This entry gives the calculated outward shift of the neighbours and maximum shift of a host atom for 10 phosphorus vacancies in crystals that contain phosphorus, obtained with PBE in Quantum ESPRESSO 7.5.

| crystal | crystal structure | defect | mean outward shift of neighbours (Å) | max. shift of a host atom (Å) |
|---|---|---|---|---|
| In4SbAs2P | R3m | P vacancy, cell of 31 atoms | -0.293 | 1.2 |
| AlIn3P4 | Pmm2 | P vacancy (next to 4 In), cell of 31 atoms | -0.271 | 0.4 |
| GaInP2 | P3m1 | P vacancy (site 1 of 6), cell of 35 atoms | -0.256 | 0.4 |
| LaNi2P2 | I4/mmm | P vacancy, cell of 24 atoms | 0.276 | 0.3 |
| GaAlP2 | P-4m2 | P vacancy, cell of 31 atoms | -0.186 | 0.3 |
| Ti2P | P-62m | P vacancy (site 2 of 2), cell of 26 atoms | -0.091 | 0.2 |
| Nb4CoP | P4/mcc | P vacancy, cell of 23 atoms | -0.031 | 0.2 |
| NbP | I4_1md | P vacancy, cell of 35 atoms | 0.011 | 0.1 |
| Nb4AsP3 | Cm | P vacancy (site 2 of 3), cell of 23 atoms | 0.019 | 0.0 |
| SnP | rock salt | P vacancy, cell of 31 atoms | 0.027 | 0.0 |

The outward shift of the neighbours ranges from -0.293 Å for the P vacancy in In4SbAs2P to 0.276 Å for the P vacancy in LaNi2P2. A larger maximum shift of a host atom generally goes along with a smaller outward shift of the neighbours in this table, although the trend is not strict.

The P vacancy in LaNi2P2 runs against this trend. Its maximum shift of a host atom is larger than that of the P vacancy in NbP (0.3 Å against 0.1 Å), yet its outward shift of the neighbours is larger (0.276 Å against 0.011 Å). Among the crystals that contain indium, 3 in number, the outward shift of the neighbours averages -0.273 Å. Among the rest it averages 0.004 Å.